# Table of density and volume per atom for crystals of space group P1

The table lists the density and volume per atom of 11 crystals of space group P1, as calculated with PBE in VASP 6.6.1. No calculation is needed for the mean atomic mass, which is given by the formula.

| crystal | density (g/cm³) | volume per atom (Å³) | mean atomic mass (u) |
|---|---|---|---|
| PbB4 | 5.31 | 15.7 | 50.1 |
| DyAgH2 | 8.57 | 13.2 | 68.1 |
| TaN | 14.99 | 10.8 | 97.5 |
| GaSb3 | 5.82 | 31.0 | 108.8 |
| Zn2Ga3Si3N8 | 4.98 | 11.2 | 33.5 |
| La6N | 6.29 | 31.9 | 121.1 |
| Li3ZrN | 2.90 | 14.5 | 25.2 |
| Au7Pt9 | 19.72 | 16.5 | 195.9 |
| GaInO | 5.32 | 20.9 | 66.8 |
| Ca4Si3N | 2.32 | 23.1 | 32.3 |
| Mg3Zn7S10 | 3.36 | 21.0 | 42.6 |

The volume per atom of La6N, 31.9 Å³, is the largest value in the table. At the other end, 10.8 Å³ is obtained for TaN. The volume per atom cannot be told from the mean atomic mass here, since no clear relation between the two is found.